## Crystals that contain indium: minimum optical phonon frequency, Young's modulus and formation energy

The table lists the minimum optical phonon frequency, Young's modulus and formation energy of 13 crystals that contain indium, calculated with PET-MAD-S 1.6+D3(BJ) in UPET.

| crystal | structure | min. optical phonon at Γ (cm⁻¹) | Young's modulus (GPa) | formation energy (eV/atom) |
|---|---|---|---|---|
| In2Te5 | Cmc2_1 | 16.3 | 24.52 | -0.322 |
| In2TeSe | P3m1 | 18.9 | 38.15 | -0.547 |
| AlIn6As7 | R3m | 24.7 | 67.76 | -0.388 |
| AlIn4Sb2P3 | R3m | 31.2 | 67.56 | -0.279 |
| GaIn5Sb6 | P-4m2 | 33.9 | 58.41 | -0.199 |
| Ga3In2SbAs4 | I-4m2 | 34.2 | 78.38 | -0.336 |
| GaIn2As2P | P-4m2 | 42.4 | 82.92 | -0.374 |
| Al2GaIn2P5 | R3m | 43.5 | 100.72 | -0.503 |
| GaIn4As5 | Imm2 | 45.2 | 71.52 | -0.373 |
| Sc2In2As3F3 | C2 | 49.8 | 45.16 | -1.884 |
| Al2InP3 | I-4m2 | 87.8 | 103.61 | -0.583 |
| YSc3In2N6 | Pmm2 | 93.3 | 301.34 | -1.475 |
| Y3Sc2InN6 | Pm | 102.5 | 281.33 | -1.778 |

The minimum optical phonon frequency and the Young's modulus tend to rise together. Sc2In2As3F3 and Ga3In2SbAs4 go against this: Sc2In2As3F3 has the higher minimum optical phonon frequency (49.8 cm⁻¹ against 34.2 cm⁻¹), yet its Young's modulus is lower (45.16 GPa against 78.38 GPa).